Ionisation energy, minimum direct gap and electron affinity for a set of films with (10-10) faces

Below are 17 films with (10-10) faces with their ionisation energy, minimum direct gap and electron affinity. I computed every value in CP2K at the LDA level. The structures used here had already been relaxed with PBEsol.

\begin{tabular}{lrrrrr}
\hline
crystal & crystal structure & film & ionisation energy (eV) & minimum direct gap (eV) & electron affinity (eV) \\
\hline
SiC(10-10) & P6\_3mc & 8.0 Å, H-capped & 4.98 & 2.79 & 2.187 \\
Sc2Al3InN6(10-10) & P31m & 14.8 Å & 4.50 & 2.14 & 2.387 \\
MgO(10-10) & P6\_3/mmc & 15.1 Å & 5.56 & 3.08 & 2.482 \\
KTlCl2(10-10) & P-3m1 & 15.0 Å & 6.33 & 3.44 & 2.888 \\
ScGaN2(10-10) & R-3m & 5.4 Å & 3.88 & 0.94 & 2.940 \\
AlN(10-10) & wurtzite & 10.8 Å & 5.90 & 2.84 & 3.140 \\
AlAs(10-10) & wurtzite & 13.9 Å & 5.41 & 1.65 & 3.951 \\
Zn2SeS(10-10) & P6\_3mc & 10.1 Å & 5.59 & 1.54 & 4.057 \\
GaSb(10-10) & wurtzite & 14.9 Å & 4.56 & 0.52 & 4.195 \\
Ga2BN3(10-10) & – & 8 Å, B at the surface & 6.37 & 2.15 & 4.222 \\
ScAl2InO6(10-10) & P-3m1 & 11.2 Å & 6.07 & 1.86 & 4.262 \\
Pb3Te2Se(10-10) & P-3m1 & 15.5 Å & 4.75 & 0.48 & 4.278 \\
InAs(10-10) & wurtzite & 11.1 Å & 4.95 & 0.53 & 4.423 \\
In6PN5(10-10) & P31m & 5.5 Å & 5.47 & 0.75 & 4.770 \\
AlInCu2O4(10-10) & P-3m1 & 5.3 Å & 5.41 & 1.21 & 4.806 \\
Ga2InN3(10-10) & – & 8 Å, In at the surface & 5.14 & 0.31 & 4.832 \\
VAlC2(10-10) & P6\_3mc & 5.7 Å & 5.45 & 0.49 & 5.068 \\
\hline
\end{tabular}

Of all the crystals here, KTlCl2(10-10) has the largest minimum direct gap (3.44 eV) and Ga2InN3(10-10) the smallest minimum direct gap (0.31 eV). Most crystals with a larger minimum direct gap come out with a smaller electron affinity.

Compare Ga2BN3(10-10) with ScGaN2(10-10). With 2.15 eV against 0.94 eV, Ga2BN3(10-10) has a larger minimum direct gap, yet its electron affinity of 4.222 eV is larger than the 2.940 eV of ScGaN2(10-10). The tendency likewise fails for AlInCu2O4(10-10) against GaSb(10-10). The minimum direct gap is larger for AlInCu2O4(10-10) (1.21 eV) than for GaSb(10-10) (0.52 eV), while the electron affinity is larger for AlInCu2O4(10-10) (4.806 eV) than for GaSb(10-10) (4.195 eV). With minimum direct gap values of 2.14 eV and 2.15 eV, Sc2Al3InN6(10-10) and Ga2BN3(10-10) are almost alike in this respect. Their electron affinity values, 2.387 eV and 4.222 eV, are not.